**Exercise: change in volume per atom, gap between filled and empty levels and distance to the site's neighbours across sulfur-doped crystals**

Consider 17 sulfur-doped crystals. For each of them, change in volume per atom, gap between filled and empty levels and distance to the site's neighbours were calculated with rVV10, using the unnamed plane-wave code, and the results are collected in the table.

```
crystal	crystal structure	defect	change in volume (%)	gap between filled and empty levels (eV)	mean distance to neighbours (Å)
BiI	C2/m	S-doped, cell of 24 atoms	-2.20	0.0	2.655
SrBi2O4	C2/m	S-doped, cell of 28 atoms	7.68	2.3	2.506
AgNO2	Imm2	S-doped, cell of 32 atoms	1.17	0.5	1.538
GeSe	Pnma	S-doped, cell of 32 atoms	-0.58	0.9	2.498
Sb2Te2Se	R-3m	S-doped, cell of 65 atoms	-0.27	0.1	3.026
GeBi2Te4	R-3m	S-doped, cell of 28 atoms	-1.47	0.6	2.815
MgCl2	CdI2 type	S-doped, +1% biaxial strain in the (0001) plane, cell of 54 atoms	-0.28	0.8	2.513
GeBi4Te7	P-3m1	S-doped, cell of 36 atoms	-1.05	0.4	2.819
BiTe	P-3m1	S-doped, cell of 36 atoms	-1.10	0.1	2.846
As2Te3	C2/m	S-doped, cell of 30 atoms	-0.54	0.0	2.700
SbAs3Te6	P2_1/m	S-doped, cell of 40 atoms	-0.67	0.0	2.700
WMo2Te4Se2	P3m1	S-doped, cell of 63 atoms	-0.61	0.6	2.431
WMo3Te4Se4	P3m1	S-doped, cell of 36 atoms	-1.19	0.4	2.440
WMoTe4	P-6m2	S-doped, cell of 24 atoms	-1.64	0.7	2.454
Bi3SbTe5Se	R3m	S-doped, cell of 40 atoms	-0.41	0.2	2.837
Bi2Te3	R-3m	S-doped, cell of 35 atoms	-1.10	0.3	2.816
C	R-3m	S-doped, cell of 52 atoms	3.98	0.1	1.736
```

Plotted against each other, change in volume per atom and distance to the site's neighbours would show no clear trend in this table. The change in volume per atom ranges from -2.20 % for S-doped BiI up to 7.68 % for S-doped SrBi2O4.